**Computed band gaps, crystals of space group P4/mmm**

I ran WC calculations in GPAW for 10 crystals of space group P4/mmm and collected their band gaps in the table below. Structure relaxation was done earlier, with LDA. The mean atomic mass in the table is not a calculated result. It follows from the formula.

```
crystal     band gap (eV)  mean atomic mass (u)
TaNbC2               0.00                  74.5
HfTi2Fe              0.00                  82.5
Ba2TiNbO6            0.00                  51.1
CsPbI2Br             1.03                 134.8
ZrHf2Ge3O9           1.40                  54.0
BaCaTi2O6            1.87                  36.9
KLaTi2O6             1.91                  37.0
ZrHf2Pb3O9           2.34                  80.9
Ba3ZrHf2O9           3.34                  66.9
Sr3ZrHf2O9           3.52                  57.0
```

Among the entries, 4 crystals contain zirconium. Their mean band gap is 2.65 eV, while the others average 0.80 eV. Set side by side, the band gaps and mean atomic masses of these crystals show no clear pattern.